Here the mean nearest-neighbour distance, formation energy and density of 9 crystals that contain arsenic are shown. Each value was calculated in MACE, with MACE-MPA-0 as the method.

| crystal | structure | mean nearest-neighbour distance (Å) | formation energy (eV/atom) | density (g/cm³) |
|---|---|---|---|---|
| AlGaIn2AsN3 | Pm | 2.055 | -0.294 | 5.775 |
| Al2Ga4AsP5 | P1 | 2.390 | -0.475 | 3.647 |
| Al4Ga4As5P3 | Pm | 2.422 | -0.455 | 3.931 |
| Al4Sb2AsP | Cm | 2.482 | -0.323 | 3.727 |
| SrCo2As2 | I4/mmm | 2.520 | -0.616 | 6.416 |
| Ga2In2SbAs2P | Pmm2 | 2.534 | -0.233 | 5.108 |
| GaIn2As3 | Cm | 2.580 | -0.264 | 5.227 |
| Sc2AsTe | R-3m | 2.783 | -1.323 | 5.267 |
| Na6BiAs | P4/mmm | 3.178 | -0.355 | 3.423 |

No clear relation between density and mean nearest-neighbour distance can be seen in this table. The density ranges from 3.423 g/cm³ for Na6BiAs to 6.416 g/cm³ for SrCo2As2. A mean density of 4.103 g/cm³ is found for the 4 crystals that contain phosphorus, and one of 5.222 g/cm³ for all the others.